The table below gives calculated density and volume per atom for 11 crystals that contain antimony, obtained with PBE as implemented in VASP 6.6.1.

| crystal | structure | density (g/cm³) | volume per atom (Å³) |
|---|---|---|---|
| Ga7Sb3As4 | R3 | 5.193 | 26.338 |
| Ta3SbO10 | Pmm2 | 7.643 | 12.797 |
| Ga2BiSb | I-42d | 6.155 | 31.711 |
| NdSbTe | P4/nmm | 7.250 | 30.052 |
| Al4Sb3As | P-43m | 3.995 | 28.482 |
| K4Sb3 | Cmcm | 2.983 | 41.489 |
| CoCuSbP | P3m1 | 7.139 | 16.003 |
| AlSb | Pmmn | 5.189 | 23.802 |
| AlGa3Sb4 | P-43m | 4.994 | 30.061 |
| In3SbAsP | Cm | 5.150 | 30.746 |
| TaSbSe5 | Cmcm | 3.469 | 47.702 |

On the whole, density and volume per atom move in opposite directions: where the density is higher, the volume per atom tends to be smaller. One counter-example is Ga2BiSb, whose density of 6.155 g/cm³ is higher than the 3.995 g/cm³ of Al4Sb3As. Even so, its volume per atom is larger, at 31.711 Å³ compared with 28.482 Å³. Density is mean atomic mass over volume per atom, so the higher density of Ga2BiSb comes from its heavier atoms (117.5 u, against 68.5 u for Al4Sb3As), even though each atom has more room. NdSbTe and AlSb also run against the trend. At 7.250 g/cm³, the density of NdSbTe is higher than that of AlSb, which is 5.189 g/cm³. Even so, NdSbTe has the larger volume per atom: 30.052 Å³, compared with 23.802 Å³ for AlSb. With a mean atomic mass of 131.2 u against 74.4 u, NdSbTe is the denser crystal, even though its volume per atom is larger than that of AlSb. NdSbTe (7.250 g/cm³) and CoCuSbP (7.139 g/cm³) are almost matched in density, yet their volume per atom differs noticeably, at 30.052 Å³ and 16.003 Å³ respectively.